None of the numbers in this table were measured. They are the change in volume per atom and maximum gap near the Fermi level of 14 point defects in crystals that contain hafnium, computed with PBE+D3(BJ) in VASP 6.6.1.

| crystal | crystal structure | defect | change in volume (%) | max. gap near the Fermi level (eV) |
|---|---|---|---|---|
| HfSe2 | CdI2 type | Lu-doped, cell of 27 atoms | 0.17 | 0.326 |
| ZrHfSeS3 | P3m1 | I-doped, cell of 24 atoms | 3.15 | 0.308 |
| Hf2SeS3 | P3m1 | P-doped, cell of 24 atoms | -1.61 | 0.313 |
| HfTiGe2O8 | Pmm2 | 6.25% Cl | 0.57 | 1.413 |
| Hf2SnS6 | P-3m1 | Cl-doped, cell of 36 atoms | -0.25 | 0.832 |
| HfSn3SeS7 | Pm | In-doped, cell of 24 atoms | -0.59 | 0.329 |
| HfSnS4 | P-3m1 | N-doped, cell of 24 atoms | -3.08 | 0.935 |
| ZrHf2Se4S2 | Cm | As-doped, cell of 27 atoms | -1.35 | 0.201 |
| ZrHf2S6 | P-3m1 | I-doped, cell of 36 atoms | 1.97 | 0.659 |
| ZrHf3S8 | C2/m | 6.25% Br | 0.83 | 0.706 |
| Zr2HfSeS5 | P3m1 | Br-doped, cell of 36 atoms | -0.05 | 0.504 |
| ZrHfS4 | C2/m | Nb-doped, cell of 36 atoms | -1.57 | 0.484 |
| Hf4Se7S | Cm | Te-doped, cell of 24 atoms | 1.62 | 0.240 |
| HfS2 | CdI2 type | 8.33% N, +3% biaxial strain in the (0001) plane | -2.76 | 0.722 |

There is no evident pattern connecting the change in volume per atom with the maximum gap near the Fermi level among these crystals.